For 13 crystals that contain indium I ran r2SCAN calculations in GPAW 26.7.0. The table shows the resulting band gaps. I didn't compute the mean atomic mass. It is simply worked out from the formula.

```json
[
  {"crystal": "MnInCu2 (Heusler)", "band gap (eV)": 0.0, "mean atomic mass (u)": 74.2},
  {"crystal": "InAg2Au (P3m1)", "band gap (eV)": 0.0, "mean atomic mass (u)": 131.9},
  {"crystal": "CaIn2Si2 (P4mm)", "band gap (eV)": 0.0, "mean atomic mass (u)": 65.2},
  {"crystal": "Hf2InC (P6_3/mmc)", "band gap (eV)": 0.0, "mean atomic mass (u)": 121.0},
  {"crystal": "InAg3O2 (Cmme)", "band gap (eV)": 0.0, "mean atomic mass (u)": 78.4},
  {"crystal": "Mg2InCuSe4 (Cm)", "band gap (eV)": 0.2, "mean atomic mass (u)": 67.9},
  {"crystal": "In6Te (R-3m)", "band gap (eV)": 0.3, "mean atomic mass (u)": 116.6},
  {"crystal": "GaInS3 (C2/m)", "band gap (eV)": 1.3, "mean atomic mass (u)": 56.1},
  {"crystal": "AlIn5P6 (Pmm2)", "band gap (eV)": 1.4, "mean atomic mass (u)": 65.6},
  {"crystal": "YAlIn2N4 (I-4)", "band gap (eV)": 1.5, "mean atomic mass (u)": 50.2},
  {"crystal": "ScAlIn2N4 (Cm)", "band gap (eV)": 1.7, "mean atomic mass (u)": 44.7},
  {"crystal": "AlInAsP (R3m)", "band gap (eV)": 1.7, "mean atomic mass (u)": 61.9},
  {"crystal": "ScAlIn2N4 (C2/m)", "band gap (eV)": 2.0, "mean atomic mass (u)": 44.7}
]
```

I see a tendency for a higher mean atomic mass to come with a smaller band gap, with a few entries that don't follow it. I'd point to In6Te and CaIn2Si2 as one exception. The mean atomic mass is 116.6 u for In6Te and 65.2 u for CaIn2Si2, while the band gap is 0.3 eV for In6Te and 0.0 eV for CaIn2Si2, so the band gap of In6Te is larger despite its higher mean atomic mass.

Averaged over the 5 crystals that contain aluminium, the band gap is 1.7 eV. For the rest it is 0.2 eV. I find almost equal mean atomic mass values for CaIn2Si2 and AlIn5P6, 65.2 u and 65.6 u, but a clear gap in the band gap, 0.0 eV against 1.4 eV. Calculations of this kind don't tell you whether all of these crystals can actually be made, and some of them exist only on paper.